The net spin moments per atom of crystals of three elements

Please find below the net spin moments per atom of 10 crystals of three elements, which I calculated with PBEsol in CP2K 2026.2. A note on structures. These were relaxed with PBE+D3(BJ) before the calculations here. The mean atomic mass is not a calculated result. It follows directly from the formula.

| crystal | structure | mean atomic mass (u) | net moment per atom (μB) |
|---|---|---|---|
| NbFeS4 | P-6m2 | 46 | 0.000 |
| Nb3VS8 | Pmm2 | 49 | 0.102 |
| VSbS4 | P3m1 | 50 | 0.178 |
| TaMnS4 | P-6m2 | 61 | 0.201 |
| TiIrBr6 | C2 | 90 | 0.125 |
| TiIrBr6 | C2/c | 90 | 0.125 |
| TiReSe4 | P-6m2 | 92 | 0.000 |
| VWSe4 | P-6m2 | 92 | 0.138 |
| ReWSe4 | P-6m2 | 114 | 0.000 |
| ReTeS | P-6m2 | 115 | 0.068 |

Look at the mean atomic mass and net spin moment per atom columns side by side. No clear trend appears in this set. Compare two groups. Group one: the 3 crystals that contain rhenium, with a mean net spin moment per atom of 0.023 μB. Group two: the rest, with 0.124 μB.